Calculated band gaps for 11 crystals of space group Pmm2 that contain phosphorus are given in the table. The calculations used PBE+D3(BJ) as implemented in GPAW. The crystal structures had been relaxed with PBE before these calculations. The mean atomic mass is not a result of the calculations. It follows directly from the formula.

```
crystal       mean atomic mass (u)  band gap (eV)
AlGa3Sb2P2                      68           0.21
AlInSbP                         74           0.18
Ga2In2SbAsP2                    78           0.00
GaInSbP                         84           0.00
Al3Ga3AsP5                      43           1.45
AlGaIn2P4                       56           1.18
AlGaSbP                         62           0.27
InBSbP                          70           0.00
Al2Ga4Sb3P3                     66           0.28
AlBSbP                          48           0.00
Ga2Tl2SbAsP2                   101           0.00
```

Crystals with a larger band gap tend to have a lower mean atomic mass, although the trend is not strict. This does not hold for AlGa3Sb2P2 and AlBSbP. Although the band gap of AlGa3Sb2P2 is larger (0.21 eV compared with 0.00 eV), its mean atomic mass is higher (68 u compared with 48 u). A mean band gap of 0.51 eV is found for the 7 crystals that contain aluminium, compared with 0.00 eV for the remainder.